This table contains calculated effective electron mass and band gap for 12 crystals of space group R-3m. Method: PBE. Code: FLEUR MaX-R8.1. Structures: relaxed with PBEsol prior to these calculations. Mean atomic mass: computed from the formula, independent of the calculations. With PBE, calculated band gaps usually fall below the measured values.

```
crystal     electron mass (mₑ)  mean atomic mass (u)  band gap (eV)
Ag2HCl                    0.08                 63.05           0.31
RbBiS2                    0.25                 89.64           1.42
KBiS2                     0.25                 78.05           1.50
CaSnS2                    0.27                 55.73           1.22
BaSnS2                    0.29                 80.04           1.32
LuTeF                     0.35                107.19           0.31
MgGeN2                    0.40                 31.24           2.45
Y2ScInN4                  0.40                 49.20           0.83
ZnGeN2                    0.40                 41.51           0.83
ZnSiN2                    0.43                 30.37           2.32
Y2Al3In3N8                0.44                 44.70           1.47
NaCrS2                    0.83                 34.78           1.00
```

No crystal in the table exceeds NaCrS2 in effective electron mass (0.83 mₑ), and none falls below Ag2HCl (0.08 mₑ). The table shows a broad inverse relation between effective electron mass and mean atomic mass: a larger effective electron mass usually accompanies a lower mean atomic mass. A deviation: LuTeF has effective electron mass 0.35 mₑ and mean atomic mass 107.19 u, while Ag2HCl has effective electron mass 0.08 mₑ and mean atomic mass 63.05 u. Although the effective electron mass of LuTeF is larger, its mean atomic mass is higher. A further exception is Y2Al3In3N8. Its effective electron mass of 0.44 mₑ is larger than the 0.40 mₑ of MgGeN2, yet its mean atomic mass of 44.70 u is higher than the 31.24 u of MgGeN2.